# Lattice parameter a and density of states near the Fermi level of crystals of space group Pm-3m that contain nitrogen

The values in this table are lattice parameter a and density of states near the Fermi level for 12 crystals of space group Pm-3m that contain nitrogen, calculated in VASP at the r2SCAN level. The average atomic mass is just a consequence of the composition, so it is not an output of the calculations.

| crystal | a (Å) | DOS within 0.2 eV of the Fermi level (states/eV per atom) | mean atomic mass (u) |
|---|---|---|---|
| La3AlN | 5.10 | 0.44 | 92 |
| Y3InN | 4.81 | 0.39 | 79 |
| GaHg3N | 4.77 | 0.52 | 137 |
| HfIn3N4 | 4.67 | 0.26 | 72 |
| Sc4C3N | 4.64 | 0.58 | 29 |
| ZrHf3N4 | 4.53 | 0.30 | 85 |
| Zr3TiN4 | 4.52 | 0.39 | 47 |
| Hf3NbN4 | 4.49 | 0.39 | 86 |
| Ti3InN4 | 4.37 | 0.46 | 39 |
| ZrTi3N4 | 4.35 | 0.42 | 36 |
| PdCu3N | 3.85 | 0.09 | 62 |
| Mn3RhN | 3.73 | 1.28 | 56 |

The density of states near the Fermi level is highest for Mn3RhN, with 1.28 states/eV per atom, and lowest for PdCu3N, with 0.09 states/eV per atom. In this table there is no clear relation between the mean atomic mass and the density of states near the Fermi level.